**Computed volume per atom and density of states near the Fermi level of crystals that contain platinum**

Let's start with the table. It holds the volume per atom and density of states near the Fermi level of 20 crystals that contain platinum, all computed with PBE in GPAW 26.7.0.

```
crystal	volume per atom (Å³)	DOS within 0.2 eV of the Fermi level (states/eV per atom)
TaFeNiPt (P4mm)	14.184	0.951
FeCoPt (I4mm)	13.075	0.932
CoCuPt (I4mm)	13.082	0.924
TiFeCoPt (P4mm)	13.672	0.912
LaPt2Sn (P4/mmm)	21.898	0.481
Hg3Pt2Sn (R3m)	22.930	0.451
CuPt (R-3m)	14.055	0.439
HgPtPb4 (I422)	27.048	0.411
GaIn3Pt2 (P-4m2)	21.462	0.410
GaInPt (half-Heusler)	20.421	0.410
Hg2Pt (antifluorite)	23.089	0.337
Ga2Cd3Pt3 (Pmm2)	18.532	0.337
Al3NiPtIr (P4mm)	13.569	0.323
PdPtGe2 (Pmc2_1)	16.713	0.262
Pt2SiGe (Pmc2_1)	16.167	0.251
CoPtSi2 (Pmc2_1)	13.535	0.239
Pt4Si3Ge (R3m)	15.584	0.224
Pt2SiGe (Pmma)	15.641	0.182
CoPt2Si6 (Immm)	15.158	0.180
Pt2Ir2SiGe3 (Pm)	15.951	0.156
```

Of all the crystals here, TaFeNiPt has the highest density of states near the Fermi level, at 0.951 states/eV per atom, and Pt2Ir2SiGe3 has the lowest, at 0.156 states/eV per atom. Knowing the density of states near the Fermi level of a crystal here doesn't let you guess its volume per atom. There is no clear pattern between them. A quick split helps here: the 3 crystals that contain iron come to 0.932 states/eV per atom in mean density of states near the Fermi level, the others to 0.354 states/eV per atom.